**Computed formation energy, density and volume per atom of crystals that contain aluminium**

The table lists the formation energy, density and volume per atom of 15 crystals that contain aluminium, calculated with SevenNet-0 in SevenNet 0.13.0.

```
crystal,formation energy (eV/atom),density (g/cm³),volume per atom (Å³)
AlCu2Mo (F-43m),0.030,7.68,13.513
AlTlAsP (P3m1),-0.160,5.34,26.241
Mn3Al6CoCu2 (P4/mmm),-0.330,5.50,12.899
Zr3AlIn2 (P4/mmm),-0.403,6.86,21.390
AlGaAsP (Cm),-0.480,3.78,22.222
LaAl2 (cubic Laves),-0.516,4.74,22.504
Al7As2P3N2 (Cm),-0.612,3.07,17.769
TiNbAlC (P-3m1),-0.679,5.19,14.388
AlGaB2N4 (P3m1),-0.755,4.27,8.475
YSc2AlInN5 (C2/m),-1.251,5.45,11.894
YScAlN3 (I4mm),-1.434,4.69,11.959
Al3InCd2O8 (Cm),-2.105,5.51,11.801
ScAlBi2O6 (I4/m),-2.193,8.04,12.097
TaAlO4 (P-4m2),-2.721,7.55,9.971
LuAlO3 (R-3),-3.292,7.51,11.046
```

Crystals with a higher formation energy tend to have a larger volume per atom as well. The trend does not hold for AlCu2Mo and LaAl2. Although the formation energy of AlCu2Mo is higher (0.030 eV/atom compared with -0.516 eV/atom), its volume per atom is smaller, at 13.513 Å³ against 22.504 Å³. Averaged over the 3 crystals that contain phosphorus, the volume per atom is 22.077 Å³, against 13.495 Å³ for the other crystals. The largest volume per atom in the set belongs to AlTlAsP, at 26.241 Å³, while AlGaB2N4 has the smallest volume per atom, at 8.475 Å³.